This table gives calculated values of the onset of strong absorption, median optical transition energy and extinction coefficient at 193 nm for 12 crystals that contain aluminium, with every calculation done in VASP 6.6.1 at the PBEsol level.

\begin{tabular}{lrrrr}
\hline
crystal & structure & onset of absorption above 10 per μm (eV) & median optical transition energy (eV) & extinction coefficient at 193 nm \\
\hline
AlGa4In3P8 & Pm & 2.4 & 4.12 & 2.613 \\
AlGa3Te2Se2S2 & P1 & 2.4 & 4.80 & 2.104 \\
AlCuS2 & P1 & 2.6 & 5.61 & 2.087 \\
AlGaTeS2 & Pmm2 & 2.6 & 5.18 & 1.899 \\
AlGaTeS2 & Imm2 & 2.6 & 5.16 & 1.985 \\
Al2Te3 & I4\_1md & 2.7 & 4.43 & 2.241 \\
ScAl2Ag3O6 & C2/m & 2.8 & 4.90 & 0.850 \\
AlAg2BS4 & I-4 & 3.0 & 5.65 & 1.710 \\
Al6AsN5 & P31m & 3.8 & 6.68 & 1.707 \\
LaLuAl2O6 & P-3m1 & 4.6 & 9.60 & 0.906 \\
LaYAl2O6 & P-3m1 & 4.7 & 9.58 & 0.922 \\
La2AlGaO6 & R-3 & 4.9 & 8.59 & 0.815 \\
\hline
\end{tabular}

There is a tendency in the table for a higher onset of strong absorption to go together with a higher median optical transition energy, even if not every crystal fits it. Not all crystals fit this pattern, as the case of ScAl2Ag3O6 and AlCuS2 shows: the onset of strong absorption of ScAl2Ag3O6 is higher (2.8 eV against 2.6 eV), while its median optical transition energy is lower (4.90 eV against 5.61 eV).

Of all the crystals in the table, LaLuAl2O6 has the highest median optical transition energy at 9.60 eV, while AlGa4In3P8 has the lowest median optical transition energy at 4.12 eV. The mean median optical transition energy of the other crystals is 5.17 eV, while the 3 that contain lanthanum reach a mean of 9.26 eV.